Computed volume per atom and Young's modulus of crystals of space group C2/m

Here we have 18 crystals of space group C2/m, and the table gives their volume per atom and Young's modulus as we calculate them with SevenNet-l3i5 in SevenNet. We don't compute the mean atomic mass. It follows directly from the chemical formula.

\begin{tabular}{lrrr}
\hline
crystal & volume per atom (Å³) & mean atomic mass (u) & Young's modulus (GPa) \\
\hline
ZrHfO4 & 14.51 & 55.62 & 117 \\
Zn2CuSnO4 & 13.39 & 47.13 & 74 \\
Mg3Zn2O5 & 9.86 & 28.37 & 210 \\
HfTi4N5 & 10.06 & 44.00 & 352 \\
CaMnTe2 & 28.98 & 87.55 & 46 \\
Zn2CdSnO4 & 13.08 & 53.23 & 90 \\
Ba2Bi2Se3O2 & 27.50 & 106.84 & 40 \\
Ta2CrC3 & 10.47 & 74.99 & 371 \\
BaAl2Ga2 & 23.43 & 66.15 & 41 \\
Al5In & 18.53 & 41.62 & 20 \\
Cs4TlF5 & 27.47 & 83.10 & 27 \\
SrZrNi4P4 & 14.31 & 53.75 & 128 \\
InCuO & 17.07 & 64.79 & 30 \\
CuIr & 14.18 & 127.88 & 98 \\
Ta2As3 & 19.10 & 117.33 & 113 \\
CaZn2SnO4 & 12.84 & 44.19 & 68 \\
HfTiN2 & 10.79 & 63.59 & 336 \\
TiTa2CrW2 & 16.39 & 138.24 & 159 \\
\hline
\end{tabular}

Of all these crystals, Al5In shows the lowest Young's modulus at 20 GPa, while Ta2CrC3 reaches 371 GPa, the highest Young's modulus here. The table shows a clear tendency. Crystals whose Young's modulus is higher mostly have a volume per atom that is smaller.

Not every pair follows it. TiTa2CrW2 has a Young's modulus of 159 GPa and CaZn2SnO4 one of 68 GPa, but the volume per atom of TiTa2CrW2 is 16.39 Å³, which is larger than the 12.84 Å³ of CaZn2SnO4. The same thing happens with CaMnTe2 and Al5In. Going from Al5In to CaMnTe2, the Young's modulus rises from 20 GPa to 46 GPa, and still the volume per atom of CaMnTe2, at 28.98 Å³, is larger than the 18.53 Å³ of Al5In. Among these crystals, 3 contain titanium. Their Young's modulus averages 282 GPa, compared with 98 GPa for the others.